Calculated Fermi velocity and density of states near the Fermi level of crystals of two elements

For 7 crystals of two elements, we calculated the Fermi velocity and density of states near the Fermi level with r2SCAN, using VASP, and the results are collected in the table below. All structures had previously been relaxed with PBEsol, a different method from the one used for the properties. Unlike the other columns, the mean atomic mass comes from the formula rather than from the calculations.

| crystal | structure | mean Fermi velocity (×10⁵ m/s) | mean atomic mass (u) | DOS within 0.2 eV of the Fermi level (states/eV per atom) |
|---|---|---|---|---|
| SbTe | rock salt | 13.9 | 124.7 | 0.608 |
| WN | wurtzite | 4.1 | 98.9 | 0.648 |
| Cu3Au | Pmm2 | 9.0 | 96.9 | 0.294 |
| MoAs2 | I4/mmm | 5.5 | 81.9 | 0.616 |
| Pd2Si | antifluorite | 5.9 | 80.3 | 0.557 |
| LaMg3 | Fm-3m | 6.5 | 53.0 | 0.422 |
| Mg3Sc | Cu3Au type | 4.8 | 29.5 | 0.805 |

- Among these crystals, SbTe has the highest Fermi velocity at 13.9 ×10⁵ m/s, while WN has the lowest at 4.1 ×10⁵ m/s.
- In general, the Fermi velocity is lower where the density of states near the Fermi level is higher, although the trend is not strict.
- The trend does not hold for SbTe and LaMg3. Although the density of states near the Fermi level of SbTe, 0.608 states/eV per atom, is higher than that of LaMg3, 0.422 states/eV per atom, its Fermi velocity is higher, at 13.9 ×10⁵ m/s against 6.5 ×10⁵ m/s.
- The density of states near the Fermi level of SbTe (0.608 states/eV per atom) is close to that of MoAs2 (0.616 states/eV per atom), whereas their Fermi velocity is clearly different (13.9 ×10⁵ m/s and 5.5 ×10⁵ m/s).